The calculations cover 9 crystals of space group C222. They were run with r2SCAN in the unnamed plane-wave code. The table collects the resulting density and volume per atom.

| crystal | density (g/cm³) | volume per atom (Å³) |
|---|---|---|
| Mg4Cd5HgTe10 | 5.11 | 34.677 |
| Cd6TeSeS4 | 5.09 | 27.430 |
| Ti2NbVGe8 | 7.29 | 15.566 |
| Ti2VGe6 | 7.02 | 15.304 |
| ZrTaMo2Si8 | 6.58 | 14.488 |
| TiNb2Si6 | 5.16 | 14.371 |
| ZrHfNb2O8 | 5.90 | 13.689 |
| Nb2CrSi6 | 5.49 | 13.663 |
| Ti3SnO8 | 4.49 | 12.024 |

The largest volume per atom in the table is that of Mg4Cd5HgTe10. The smallest is that of Ti3SnO8. The volume per atom and the density show no clear relation in this table. Recall the basic relation. Density is mass per atom over volume per atom. For u and Å³, the factor 1.6605 yields g/cm³.